The table below gives the substitution energy and change in volume per atom of 19 bismuth-doped crystals that contain germanium. I calculated all values with MACE-MPA-0 in MACE 0.3.16.

```
crystal     crystal structure                                                              defect  substitution energy (eV)  change in volume (%)
Si5GeN8                   I-4                                          Bi-doped, cell of 28 atoms                     5.267                 6.435
ZrGeO4                 I4_1/a                                          Bi-doped, cell of 24 atoms                     3.140                 5.405
Si3Ge3N8                   Cc                                          Bi-doped, cell of 28 atoms                     3.733                 5.033
Ru4Si3Ge                   R3                                          Bi-doped, cell of 32 atoms                     3.177                 3.312
Si4Ge3C                  Amm2                                          Bi-doped, cell of 32 atoms                     0.152                 2.988
SiGe4                   I-4m2                                          Bi-doped, cell of 30 atoms                     0.847                 2.542
SiGe3                   P-4m2                                          Bi-doped, cell of 32 atoms                     0.953                 2.452
Si3Ge2                   R-3m                                          Bi-doped, cell of 30 atoms                     1.206                 2.293
SiGeSn2O8                C2/m                                          Bi-doped, cell of 36 atoms                     2.871                 2.259
Si4Ge                      Cm                                          Bi-doped, cell of 30 atoms                     1.227                 1.866
Si2Ge2SnC                P3m1  Bi-doped, −2% biaxial strain in the (0001) plane, cell of 24 atoms                     1.103                 1.746
Ge3Sn3N8                  P-6                                          Bi-doped, cell of 28 atoms                     2.129                 1.597
SiGe              zinc blende                                          Bi-doped, cell of 54 atoms                     0.980                 1.254
BeCdGe2As4                I-4                                          Bi-doped, cell of 40 atoms                     1.145                 0.961
Ge7Sn                    Pmm2                                          Bi-doped, cell of 32 atoms                     0.605                 0.775
Si3Ge5Sn2                 R3m                                          Bi-doped, cell of 30 atoms                     0.567                 0.643
Si3Ge3Sn2                  Cm                                          Bi-doped, cell of 32 atoms                     0.569                 0.463
Si4Ge3Sn                 P3m1                                          Bi-doped, cell of 32 atoms                     0.602                 0.410
SiGe4Sn                  P2_1                                          Bi-doped, cell of 36 atoms                     0.515                 0.372
```

At 6.435 %, the change in volume per atom of Bi-doped Si5GeN8 is the largest in the set. The smallest change in volume per atom belongs to Bi-doped SiGe4Sn, with 0.372 %. A larger change in volume per atom usually goes together with a higher substitution energy in this table. Compared with Bi-doped BeCdGe2As4, Bi-doped Si4Ge3C has a larger change in volume per atom, 2.988 % against 0.961 %. Its substitution energy, however, is lower: 0.152 eV for Bi-doped Si4Ge3C and 1.145 eV for Bi-doped BeCdGe2As4. Crystals that contain nitrogen, of which there are 3, average 4.355 % in change in volume per atom, while the others average 1.859 %.